This table reports the ionisation energy and electron affinity of 6 films with (110) faces, calculated with r2SCAN+rVV10 using the unnamed code.

```
crystal          crystal structure                   film  ionisation energy (eV)  electron affinity (eV)
Cs2PtI2Br4(110)                  –  8 Å, I at the surface                    5.86                     4.8
LaNiBi(110)           half-Heusler                  9.4 Å                    3.42                     3.0
GaP(110)               zinc blende                 11.7 Å                    5.57                     4.2
TiO2(110)                   rutile                  6.4 Å                    7.84                     5.0
ScInN2(110)                 P4/mmm                  6.8 Å                    3.87                     3.7
YTaO4(110)                    C2/c                 14.2 Å                    5.53                     1.1
```

In most cases, a larger electron affinity goes together with a higher ionisation energy. Compared with YTaO4(110), LaNiBi(110) has a larger electron affinity (3.0 eV vs. 1.1 eV) and still a lower ionisation energy (3.42 eV vs. 5.53 eV), contrary to the trend. The smallest electron affinity is found for YTaO4(110) (1.1 eV), the largest electron affinity for TiO2(110) (5.0 eV).